**Density and volume per atom for a set of crystals with the rutile structure**

The following table covers 8 crystals with the rutile structure. The density and volume per atom given there were calculated in VASP 6.6.1 with PBE. The mean atomic mass in the table is not a result of the calculations. It follows directly from the formula.

| crystal | density (g/cm³) | volume per atom (Å³) | mean atomic mass (u) |
|---|---|---|---|
| Tl2Re | 12.39 | 26.6 | 198.3 |
| WF2 | 8.59 | 14.3 | 73.9 |
| PtS2 | 7.59 | 18.9 | 86.4 |
| AlRu2 | 7.50 | 16.9 | 76.4 |
| Ni2N | 7.40 | 9.8 | 43.8 |
| Co2O | 7.03 | 10.5 | 44.6 |
| Tl2Se | 4.54 | 59.4 | 162.6 |
| Sr2O | 3.98 | 26.6 | 63.7 |

There is a general tendency for the mean atomic mass to be higher where the volume per atom is larger. For Sr2O and AlRu2 the tendency is reversed. The volume per atom is 26.6 Å³ for Sr2O and 16.9 Å³ for AlRu2, while the mean atomic mass is 63.7 u and 76.4 u, so that the mean atomic mass of Sr2O is lower despite its larger volume per atom. In the table, Tl2Se has the largest volume per atom and Ni2N the smallest volume per atom, with values of 59.4 Å³ and 9.8 Å³ respectively.